Computed effective electron mass and volume per atom for a set of crystals of three elements

I calculated the effective electron mass and volume per atom of 12 crystals of three elements with OFR2, using VASP 6.6.1, and the values are collected below.

| crystal | electron mass (mₑ) | volume per atom (Å³) |
|---|---|---|
| CsNa2Bi (Heusler) | 0.052 | 33.39 |
| CsNa2As (Heusler) | 0.119 | 27.63 |
| Cd6SeS5 (P3m1) | 0.120 | 25.47 |
| Mg3BN3 (P4/mmm) | 0.252 | 10.56 |
| CsNa2Sb (Heusler) | 0.297 | 31.44 |
| HfAlAu (half-Heusler) | 0.385 | 19.93 |
| SrTiO3 (cubic perovskite) | 0.571 | 11.85 |
| TiAlAu (half-Heusler) | 0.724 | 18.34 |
| Y2C3N6 (C2/m) | 0.789 | 12.53 |
| ScAgS2 (P3m1) | 0.896 | 20.38 |
| Lu2SnTe (I-42d) | 0.906 | 38.08 |
| Ti2N2O (Cmc2_1) | 0.938 | 16.30 |

Knowing the effective electron mass of a crystal here says little about its volume per atom. ScAgS2 and Lu2SnTe have nearly the same effective electron mass (0.896 mₑ and 0.906 mₑ) but clearly different volumes per atom (20.38 Å³ and 38.08 Å³).